**Data on crystals that contain ruthenium: longitudinal speed of sound, Poisson's ratio, formation energy and transverse speed of sound**

The table below lists the longitudinal speed of sound, Poisson's ratio, formation energy and transverse speed of sound of 19 crystals that contain ruthenium, calculated with PET-OMat-S in UPET 0.3.1.

```
crystal               longitudinal speed of sound (km/s)  Poisson's ratio  formation energy (eV/atom)  transverse speed of sound (km/s)
Pd3Ru (Cu3Au type)                                 4.887             0.31                        0.20                              2.54
Ni3Ru7 (Amm2)                                      6.182             0.29                        0.07                              3.36
Pd2Pt3RuSi3 (Amm2)                                 4.763             0.35                       -0.61                              2.29
LiRuP (P-62m)                                      6.150             0.28                       -0.62                              3.41
Ti2TaRu4Mo (P4/mmm)                                5.227             0.39                       -0.35                              2.24
TaCuRhRu (P4mm)                                    5.002             0.34                       -0.28                              2.48
Nb2Ru9Mo (P4/mmm)                                  6.148             0.30                       -0.07                              3.30
Al8CoPtRh4Ru2 (I4mm)                               6.185             0.27                       -0.92                              3.45
Ru4Ge3Pb (R3)                                      4.562             0.34                        0.02                              2.27
Al3GaRu2 (C2)                                      6.326             0.27                       -0.58                              3.54
NiAgRu2 (I4/mmm)                                   5.104             0.37                        0.51                              2.34
ZrPdRuSi2 (I-4m2)                                  6.178             0.29                       -0.77                              3.35
Zr2Ru3MoSi3 (Amm2)                                 6.335             0.30                       -0.75                              3.37
Ru2TeSe3 (P2_1)                                    5.395             0.25                       -0.36                              3.13
MnCo2Ni4Ru (Pmm2)                                  5.559             0.29                        0.05                              3.01
TiAlNiRu (P4mm)                                    6.405             0.29                       -0.66                              3.50
Co2NiRuSi8 (P4/mmm)                                6.806             0.35                       -0.39                              3.30
RhRu9 (P-6m2)                                      6.479             0.26                        0.00                              3.70
Ni7RuSi8 (Cm)                                      6.512             0.32                       -0.49                              3.36
```

On the whole, the transverse speed of sound follows the longitudinal speed of sound, with a higher longitudinal speed of sound usually accompanied by a higher transverse speed of sound. This does not hold for Co2NiRuSi8 and Al8CoPtRh4Ru2. The longitudinal speed of sound of Co2NiRuSi8 is higher (6.806 km/s against 6.185 km/s), while its transverse speed of sound is lower (3.30 km/s against 3.45 km/s). Taking only the 3 crystals that contain aluminium, the mean transverse speed of sound comes to 3.50 km/s. The remaining crystals give 2.97 km/s.